## Density, mean nearest-neighbour distance and maximum zone-centre phonon frequency without LO shift for a set of crystals of three elements

The table below gives density, mean nearest-neighbour distance and maximum zone-centre phonon frequency without LO shift for 9 crystals of three elements, calculated with r2SCAN+D3(BJ) using the unnamed code.

| crystal | structure | density (g/cm³) | mean nearest-neighbour distance (Å) | max. phonon at Γ, no LO shift (cm⁻¹) |
|---|---|---|---|---|
| Sc2ReO5 | P4/n | 6.77 | 1.977 | 828.09 |
| TiZnF6 | R-3 | 3.80 | 1.888 | 653.96 |
| Nb3VC2 | P3m1 | 7.44 | 2.140 | 640.17 |
| HfTiS6 | Pm | 4.47 | 2.287 | 576.30 |
| HfTiO6 | Pm | 6.24 | 1.773 | 997.58 |
| ZrPtSi | Pnma | 10.79 | 2.566 | 390.89 |
| In4BiSb3 | I4mm | 7.31 | 2.988 | 156.78 |
| H3C4N | P-1 | 1.39 | 1.155 | 3301.98 |
| NaNbO3 | R-3 | 4.32 | 1.977 | 799.47 |

The density ranges from 1.39 g/cm³ for H3C4N to 10.79 g/cm³ for ZrPtSi. Across the table, a higher density tends to go with a larger mean nearest-neighbour distance.

Compare Sc2ReO5 with HfTiS6. Although Sc2ReO5 has the higher density (6.77 g/cm³, against 4.47 g/cm³), its mean nearest-neighbour distance of 1.977 Å is smaller than the 2.287 Å of HfTiS6. The same happens for HfTiO6 and NaNbO3. Although HfTiO6 has a higher density (6.24 g/cm³, against 4.32 g/cm³ for NaNbO3), its mean nearest-neighbour distance is smaller, at 1.773 Å compared with 1.977 Å. A nearly equal density does not mean a similar mean nearest-neighbour distance. Nb3VC2 has 7.44 g/cm³ and 2.140 Å, In4BiSb3 has 7.31 g/cm³ and 2.988 Å.